A table of crystals of two elements with their Debye temperature, longitudinal speed of sound and elastic constant C12

The table lists 16 crystals of two elements with their Debye temperature, longitudinal speed of sound and elastic constant C12. All values were calculated with PET-MAD-S 1.6 in UPET 0.3.1.

```
crystal               elastic Debye temperature (K)  longitudinal speed of sound (km/s)  C12 (GPa)
SrHg2 (P6/mmm)                                  137                                 2.4      39.48
Hf3Ru2 (P6_3/m)                                 197                                 3.8     129.07
Al3Te4 (Fd-3m)                                  236                                 4.1      43.96
TaNb2 (cubic Laves)                             242                                 4.4     130.90
SiSn (P-3m1)                                    265                                 4.4      35.30
NbGe (rock salt)                                287                                 4.8      23.28
TaAl5 (P-3m1)                                   304                                 5.3     107.02
TaC (zinc blende)                               366                                 5.4     178.15
SiGe (wurtzite)                                 421                                 6.1      53.01
Si5Sn (I-4m2)                                   443                                 6.6      33.44
Mg2Ge (antifluorite)                            451                                 6.1      22.90
NbN (rock salt)                                 457                                 6.5      96.44
AlP (zinc blende)                               545                                 7.8      58.39
NbAl3 (I4/mmm)                                  596                                 7.4     100.36
GeO2 (P4_2/mnm)                                 762                                 8.3     164.32
Si3N4 (I-43d)                                  1038                                11.6     197.89
```

Crystals with a higher Debye temperature tend to have a higher longitudinal speed of sound as well. The rule is not strict. Mg2Ge and Si5Sn break the pattern. With 451 K against 443 K, Mg2Ge has the higher Debye temperature. Its longitudinal speed of sound of 6.1 km/s is lower than the 6.6 km/s of Si5Sn. Of all the crystals here, Si3N4 has the highest longitudinal speed of sound: 11.6 km/s. At the other end sits SrHg2, with 2.4 km/s.